Computed volume per atom, formation energy and density of crystals that contain silver

We calculated volume per atom, formation energy and density for 11 crystals that contain silver. The method was SevenNet-0. The program was SevenNet 0.13.0. The results are listed below. The data do not establish that all of these crystals can be made. A number of them have only been calculated.

```
crystal           volume per atom (Å³)  formation energy (eV/atom)  density (g/cm³)
AgPt (WC type)                  16.548                     −0.0333             15.2
NiCu2Ag (P2)                    13.165                      0.1577              9.3
CuAg2Sn (Pmm2)                  17.837                      0.0233              9.3
LiAgCl2 (Pmn2_1)                24.450                     −1.2047              3.2
Cu2AgSn (F-43m)                 16.296                      0.1124              9.0
LaAgSO (I-4m2)                  20.093                     −1.5608              6.1
Nb2Ag2N3F3 (C2)                 13.543                     −1.1272              6.1
Sc4AgPb (P-6m2)                 22.993                     −0.3057              6.0
Zr2Ag (I4/mmm)                  21.648                     −0.1037              7.4
NaAgPdH4 (I-4m2)                11.263                     −0.0966              5.1
Ta3AgW4 (Pm)                    16.950                     −0.0143             17.0
```

Where the density is higher, the formation energy is usually higher too. AgPt and Cu2AgSn run against this tendency. The density of AgPt is higher, at 15.2 g/cm³ against 9.0 g/cm³. Yet its formation energy is lower, at −0.0333 eV/atom against 0.1124 eV/atom.